### Comparing crystals of space group P4mm that contain oxygen by band gaps

This page gives calculated band gaps for 8 crystals of space group P4mm that contain oxygen. The calculations were done in Quantum ESPRESSO at the rev-vdW-DF2 level. The mean atomic mass is simply derived from the formula, so it does not depend on the calculations.

```
crystal     band gap (eV)  mean atomic mass (u)
LiBiO2                1.6                  62.0
LiSbO2                1.4                  40.2
CdPb3O4               1.3                  99.8
LiAsO2                1.3                  28.5
LiPO2                 0.6                  17.5
GaTlO2                0.4                  76.5
Zn2CdSn3O6            0.0                  57.9
MgCdCu2O4             0.0                  41.0
```

Sorting by mean atomic mass does not bring the band gap into any recognisable order. Here is a series where one element moves down its group: LiPO2 0.6 eV, LiAsO2 1.3 eV, LiSbO2 1.4 eV, LiBiO2 1.6 eV. The band gap rises at every step. With a mean atomic mass of 40.2 u for LiSbO2 and 41.0 u for MgCdCu2O4, the two are almost equal there, yet the band gap is 1.4 eV against 0.0 eV.